Calculated mean nearest-neighbour distance and surface energy of films that contain oxygen

This memo reports the mean nearest-neighbour distance and surface energy of 14 films that contain oxygen. All values were calculated with rigid-ion Morse using LAMMPS.

| crystal | crystal structure | film | mean nearest-neighbour distance (Å) | surface energy (J/m²) |
|---|---|---|---|---|
| BaO(110) | rock salt | 11.9 Å | 2.72 | 1.00 |
| CaO(110) | rock salt | 8.6 Å | 2.35 | 1.47 |
| CaZnO2(11-20) | R-3m | 4.8 Å | 2.16 | 1.41 |
| MgO(110) | rock salt | 15.0 Å | 2.09 | 2.02 |
| Mg3Zn2O5(001) | Immm | 22.7 Å | 2.07 | 1.96 |
| Mg3ZnO4(11-20) | R-3m | 4.5 Å | 2.06 | 2.03 |
| SnO2(001) | Pbcn | 10.6 Å | 1.99 | 2.02 |
| Li2O(111) | antifluorite | 8.0 Å | 1.99 | 0.65 |
| ZnSnO3(11-20) | R3c | 8.0 Å | 1.98 | 1.96 |
| MgZn4O5(100) | I-4 | 7.2 Å | 1.94 | 2.02 |
| MgZn5O6(10-10) | P31m | 4.9 Å | 1.93 | 1.28 |
| Cu2O(111) | Pn-3m | 12.2 Å | 1.84 | 0.73 |
| SiGeO4(010) | Cmmm | 6.2 Å | 1.74 | 1.68 |
| SnSiO4(110) | I4_1/amd | 9.3 Å | 1.69 | 2.13 |

The values of surface energy do not follow those of mean nearest-neighbour distance in any recognizable pattern here. Of the crystals in the table, SnSiO4(110) has the highest surface energy, at 2.13 J/m², and Li2O(111) has the lowest, at 0.65 J/m².